The table below lists the effective electron mass and effective hole mass of 14 crystals of space group Pm, all calculated with r2SCAN in VASP 6.6.1.

| crystal | electron mass (mₑ) | hole mass (mₑ) |
|---|---|---|
| AlGa2As2P | 0.14 | 0.21 |
| AlGa4In3N8 | 0.14 | 0.41 |
| Ga4In4As7P | 0.03 | 0.08 |
| AlGaIn2N4 | 0.14 | 0.41 |
| Al7Ga2InSb6As4 | 0.10 | 0.20 |
| Mg3CdSe2S2 | 0.23 | 0.71 |
| In3BN4 | 0.09 | 0.17 |
| Mg4TeS3 | 0.26 | 0.68 |
| ScGe4Bi3Te10 | 0.17 | 0.23 |
| Bi4Se4I3Cl | 0.38 | 1.10 |
| Al3GaSbAs2P | 0.14 | 0.29 |
| AlGaInAs3 | 0.07 | 0.15 |
| LaYH2O4 | 0.59 | 2.20 |
| Zn2Pb6Se5S3 | 0.36 | 0.78 |

In this set, LaYH2O4 has the largest effective hole mass, 2.20 mₑ, and Ga4In4As7P the smallest, 0.08 mₑ. There is a general tendency for the effective electron mass to be larger when the effective hole mass is larger, but it is a tendency, not a strict rule. AlGa4In3N8 and ScGe4Bi3Te10 go against the trend. The effective hole mass is larger for AlGa4In3N8 (0.41 mₑ versus 0.23 mₑ), but the effective electron mass of AlGa4In3N8 (0.14 mₑ) is smaller than that of ScGe4Bi3Te10 (0.17 mₑ). The mean effective hole mass is 0.25 mₑ for the 7 crystals that contain gallium and 0.84 mₑ for all the others.